# Crystals of space group Pm that contain carbon: maximum zone-centre phonon frequency without LO shift and density

The following table contains calculated values of maximum zone-centre phonon frequency without LO shift and density for 12 crystals of space group Pm that contain carbon. The calculations were carried out in UPET with PET-MAD-S 1.6.

```
crystal     max. phonon at Γ, no LO shift (cm⁻¹)  density (g/cm³)
TiNb5W2C4                                  647.8              9.5
Ga5Tl3C6                                   655.1              7.9
Si5Ge4PbC2                                 839.6              5.0
ScRh6Se2C2                                 718.6              8.8
ZrSi5Ge4C2                                 874.6              4.4
Hf2TiCN2                                   676.0             10.9
Ag2SeC2SN2                                2125.4              3.2
Si2Pb3C3                                  1829.8              6.8
WSiC2                                      902.7              8.5
GeSnPb3C3                                  494.4              8.3
Li2SeC2SN2                                2159.3              1.7
NbV2CN2                                    712.4              6.3
```

A higher maximum zone-centre phonon frequency without LO shift mostly goes with a lower density in this table, but not in every case. Not all crystals follow the trend, as WSiC2 and NbV2CN2 show. The maximum zone-centre phonon frequency without LO shift is higher for WSiC2 (902.7 cm⁻¹ versus 712.4 cm⁻¹), but the density of WSiC2, 8.5 g/cm³, is higher than that of NbV2CN2, 6.3 g/cm³.

Calculations of this kind do not show whether all of these crystals can be made. Some of them exist only on paper.